### Density of states near the Fermi level, outward shift of the neighbours and maximum shift of a host atom for a set of point defects in crystals that contain aluminium

Calculations with r2SCAN in the unnamed plane-wave code provided the density of states near the Fermi level, outward shift of the neighbours and maximum shift of a host atom of the 20 point defects in crystals that contain aluminium in the table.

```
crystal     crystal structure                                                       defect  DOS within 0.4 eV of the Fermi level (states/eV per atom)  mean outward shift of neighbours (Å)  max. shift of a host atom (Å)
AlBSb2                    R3m          Sb vacancy (next to 1 Al and 3 B), cell of 27 atoms                                                      0.184                                   0.2                            0.6
TaNbAl6                  Cmmm                          Nb-on-Ta antisite, cell of 32 atoms                                                      0.135                                   0.0                            0.0
TiAlNi2               Heusler                          Al-on-Ni antisite, cell of 32 atoms                                                      0.688                                   0.1                            0.1
Al5Mo                    R-3c         Al vacancy (next to 9 Al and 3 Mo), cell of 35 atoms                                                      0.194                                   0.0                            0.1
Al2Cu                    Cmcm                                 Cu vacancy, cell of 35 atoms                                                      0.321                                   0.0                            0.0
ZrAl3                  I4/mmm                          Al-on-Zr antisite, cell of 40 atoms                                                      0.302                                   0.0                            0.1
NbAl10Mo                  R-3                          Mo-on-Nb antisite, cell of 48 atoms                                                      0.202                                   0.0                            0.0
ZnAl3C3                   R3m          C vacancy (next to 3 Al and 3 Zn), cell of 27 atoms                                                      0.214                                   0.2                            0.3
Nb2Al3Ni             P6_3/mmc                          Al-on-Nb antisite, cell of 36 atoms                                                      0.482                                   0.0                            0.1
TiAl2                    Cmmm                                 Ti vacancy, cell of 35 atoms                                                      0.468                                   0.0                            0.1
Ti3Al5Co4                  Pm            Al-on-Ti antisite (site 2 of 3), cell of 24 atoms                                                      0.622                                   0.0                            0.1
Al                        fcc                                 Al vacancy, cell of 35 atoms                                                      0.378                                   0.0                            0.0
Al8CoCuRu2             P4/mmm                          Cu-on-Al antisite, cell of 24 atoms                                                      0.320                                   0.0                            0.1
Al4CuPt                  R-3m           Pt-on-Al antisite (10-fold site), cell of 24 atoms                                                      0.341                                   0.0                            0.1
Al3Pt2                  P-3m1                   Al vacancy (6-fold site), cell of 44 atoms                                                      0.207                                   0.0                            0.1
Al3Rh2Ru               P4/mmm           Ru-on-Al antisite (14-fold site), cell of 24 atoms                                                      0.405                                   0.0                            0.1
La2Al2I              P6_3/mmc                                 La vacancy, cell of 29 atoms                                                      0.461                                   0.0                            0.1
Zr3AlIn2               P4/mmm  Al-on-Zr antisite (next to 8 In and 4 Zr), cell of 24 atoms                                                      0.555                                   0.0                            0.0
Hf2AlN               P6_3/mmc                          Al-on-Hf antisite, cell of 32 atoms                                                      0.319                                  -0.1                            0.1
ZrHfAl4C5                 R3m                   Al vacancy (site 1 of 4), cell of 32 atoms                                                      0.248                                   0.1                            0.1
```

The highest density of states near the Fermi level in the table is found for the Al-on-Ni antisite in TiAlNi2, with 0.688 states/eV per atom. The lowest density of states near the Fermi level is that of the Nb-on-Ta antisite in TaNbAl6, with 0.135 states/eV per atom. The outward shift of the neighbours and the density of states near the Fermi level show no systematic relation here.